### Crystals of four elements and their calculated maximum atomic spin moments

Calculated values of the maximum atomic spin moments are reported for 21 crystals of four elements. Quantum ESPRESSO was used throughout, with revPBE as the method. The structures used here were obtained from a preceding relaxation with PBEsol. The mean atomic mass in the table is not a result of the calculations but follows directly from the chemical formula.

| crystal | mean atomic mass (u) | max. spin moment of an atom (μB) |
|---|---|---|
| TiFe2BiO6 (R3) | 46.5 | 3.56 |
| BaMnSbP (I4/mmm) | 86.3 | 3.14 |
| Cr4FeCuS8 (F-43m) | 41.7 | 2.91 |
| Sr2CrAuO4 (P4/mmm) | 61.0 | 2.86 |
| Sr2CrCuO4 (P4/mmm) | 44.3 | 2.61 |
| CaMg9FeCo (P-6m2) | 31.1 | 2.58 |
| CrCuSn2O6 (R3) | 44.9 | 2.41 |
| Sr2MnNiO6 (P4/mmm) | 38.5 | 2.10 |
| Ta2NbVO8 (Cmmm) | 52.8 | 1.71 |
| Ba2NiWO6 (Fm-3m) | 61.3 | 1.61 |
| MgTi2NiO6 (R3) | 27.5 | 1.51 |
| Ba2CaOsO6 (Fm-3m) | 60.1 | 0.83 |
| CdCuSn2O6 (R3) | 50.9 | 0.64 |
| In2CuSnO6 (P-6m2) | 50.8 | 0.52 |
| MnFeCo6Si8 (R3) | 43.1 | 0.52 |
| Nb3Co3SiGe2 (P-62m) | 69.9 | 0.43 |
| HfTi2WO8 (P2) | 48.8 | 0.39 |
| Ta3Co3SiGe2 (P-62m) | 99.2 | 0.34 |
| TiRu2BiO6 (R3) | 55.5 | 0.29 |
| Zr2TiNbO8 (Pmmm) | 37.6 | 0.28 |
| Hf2TiNbO8 (Pmmm) | 52.1 | 0.27 |

The mean atomic mass does not vary in any systematic way with the maximum atomic spin moment for these crystals. Averaged over the 4 crystals that contain chromium, the maximum atomic spin moment is 2.70 μB. For the rest of the table, the average is 1.22 μB.